For 12 crystals of three elements, the minimum direct gaps were calculated with LDA using Quantum ESPRESSO 7.5. The values are given below. Prior to these calculations, the geometries were relaxed using another method, PBEsol. Unlike the other columns, the mean atomic mass is taken from the formula rather than from the calculations.

```
crystal   structure  mean atomic mass (u)  minimum direct gap (eV)
SrZrO3         Pnma                  45.4                      3.7
Zr3HfO8        Amm2                  48.3                      4.2
Al3SbP2        Imm2                  44.1                      0.6
Sc3GaN4        Pmmm                  32.6                      0.4
GeSn3O8       I-42m                  46.4                      1.0
MgZnF4         Cmmm                  27.6                      4.8
KTcO4        I4_1/a                  33.3                      3.4
BaLi4N2    I4_1/amd                  27.6                      1.1
Al3SbAs2       P3m1                  58.8                      0.5
KSbO3           R-3                  41.8                      3.0
HfSi2O6        C222                  36.7                      5.0
Ca2ZnN2      I4/mmm                  34.7                      1.0
```

- The values of minimum direct gap show no clear dependence on mean atomic mass here.
- A mean minimum direct gap of 0.8 eV is obtained for the 3 crystals that contain nitrogen, compared with 2.9 eV for the others.
- The largest minimum direct gap in the table is found for HfSi2O6 (5.0 eV), and the smallest minimum direct gap for Sc3GaN4 (0.4 eV).